We report here the c-axis Drude plasma energy, elastic constant C44, c-axis product of resistivity and mean free path and c-axis phonon-limited resistivity at 300 K of 13 crystals of space group P4/mmm, as calculated at the PBEsol level in the unnamed plane-wave code.

| crystal | c-axis Drude plasma energy (eV) | C44 (GPa) | c-axis product of resistivity and mean free path (×10⁻¹⁶ Ω m²) | c-axis phonon-limited resistivity at 300 K (μΩ cm) |
|---|---|---|---|---|
| TaRhRu2 | 7.1 | 212 | 5.85 | 10.9 |
| AlIr2W | 5.8 | 203 | 13.96 | 4.6 |
| CuIr2W | 6.1 | 178 | 8.48 | 17.9 |
| TaWGe4 | 2.8 | 171 | 39.67 | 36.2 |
| W3Mo | 7.7 | 138 | 7.64 | 5.3 |
| NbAl2Ru3 | 4.7 | 99 | 12.09 | 10.1 |
| Ta2RuW | 4.1 | 98 | 16.59 | 13.7 |
| ZnPt | 8.8 | 89 | 7.87 | 2.4 |
| NiCu2Ag | 6.2 | 89 | 8.34 | 3.0 |
| Nb2RuMo | 4.2 | 80 | 16.01 | 14.0 |
| Ti2AlMo | 3.5 | 53 | 15.90 | 39.1 |
| Al3Ag | 7.9 | 40 | 10.26 | 6.3 |
| In2Pd | 7.4 | 18 | 9.59 | 8.8 |

Values of the elastic constant C44 range from 18 GPa for In2Pd to 212 GPa for TaRhRu2. For the crystals in the table, the c-axis product of resistivity and mean free path and the elastic constant C44 appear to be unrelated. CuIr2W and NiCu2Ag have almost the same c-axis product of resistivity and mean free path (8.48 ×10⁻¹⁶ Ω m² and 8.34 ×10⁻¹⁶ Ω m²) but clearly different values of the elastic constant C44 (178 GPa and 89 GPa).